Below are the lattice parameter b and mean nearest-neighbour distance for 10 crystals of space group Pmm2 that contain iodine. I obtained every value from PBE+D3(BJ) calculations run in Quantum ESPRESSO.

| crystal | b (Å) | mean nearest-neighbour distance (Å) |
|---|---|---|
| MgPbI2Br2 | 4.63 | 2.7933 |
| MgCdI2Br2 | 4.23 | 2.6507 |
| SrPbAsI | 5.02 | 2.9401 |
| CuAuICl | 4.22 | 2.4885 |
| CdGeI2O2 | 3.77 | 2.2990 |
| SrCdAsI | 5.23 | 2.8346 |
| CdHgI2Br2 | 4.31 | 2.7204 |
| SrPbPI | 4.82 | 2.8774 |
| NaAuICl | 5.06 | 2.6601 |
| ZnCdI2Br2 | 4.15 | 2.6098 |

I find the largest lattice parameter b for SrCdAsI, at 5.23 Å, and the smallest lattice parameter b for CdGeI2O2, at 3.77 Å. I see a general tendency for a larger mean nearest-neighbour distance to go with a larger lattice parameter b. The trend does not hold for MgPbI2Br2 and NaAuICl. Although the mean nearest-neighbour distance of MgPbI2Br2 is larger (2.7933 Å compared with 2.6601 Å), its lattice parameter b of 4.63 Å is smaller than the 5.06 Å of NaAuICl.